## Crystals of three elements: band gap on the k-point mesh and net spin moment per atom

Calculations with r2SCAN in VASP 6.6.1 gave the band gap on the k-point mesh and net spin moment per atom listed here for 11 crystals of three elements. Before these calculations, all structures had been relaxed with PBE+U. Zero stands for any gap under 0.1 eV. The column of mean atomic mass is derived from the formula alone and involves no calculation.

\begin{tabular}{lrrr}
\hline
crystal & mean atomic mass (u) & gap on the k-point mesh (eV) & net moment per atom (μB) \\
\hline
VMn3O6 (Cmmm) & 31 & 0.00 & 1.314 \\
MnCr7O12 (R-3) & 31 & 0.00 & 1.250 \\
MnPd2O4 (I4\_1/amd) & 47 & 0.00 & 0.429 \\
V2AlO5 (Cmcm) & 26 & 0.34 & 0.375 \\
CrAg2O3 (Pnna) & 53 & 0.00 & 0.333 \\
Tl6CoO4 (P4\_2/nmc) & 123 & 0.00 & 0.277 \\
Rb6NiO4 (P6\_3mc) & 58 & 0.44 & 0.182 \\
MgNi2F8 (I422) & 27 & 1.46 & 0.182 \\
V2PdO6 (R3) & 34 & 1.13 & 0.074 \\
Nb2Co4O9 (P-3c1) & 38 & 1.20 & 0.000 \\
LiCrF5 (P2\_1/c) & 22 & 0.98 & 0.000 \\
\hline
\end{tabular}

The net spin moment per atom and the band gap on the k-point mesh tend to move in opposite directions: a larger net spin moment per atom usually goes with a smaller band gap on the k-point mesh. Compare MgNi2F8 and LiCrF5: the net spin moment per atom is 0.182 μB for MgNi2F8 and 0.000 μB for LiCrF5, while the band gap on the k-point mesh is 1.46 eV and 0.98 eV. So the crystal with the larger net spin moment per atom here has the larger band gap on the k-point mesh. Another case runs against the trend: V2AlO5 has a larger net spin moment per atom than Tl6CoO4 (0.375 μB and 0.277 μB), but the band gap on the k-point mesh of V2AlO5 is larger, with 0.34 eV against 0.00 eV. The mean band gap on the k-point mesh is 0.00 eV for the 3 crystals that contain manganese and 0.69 eV for the others.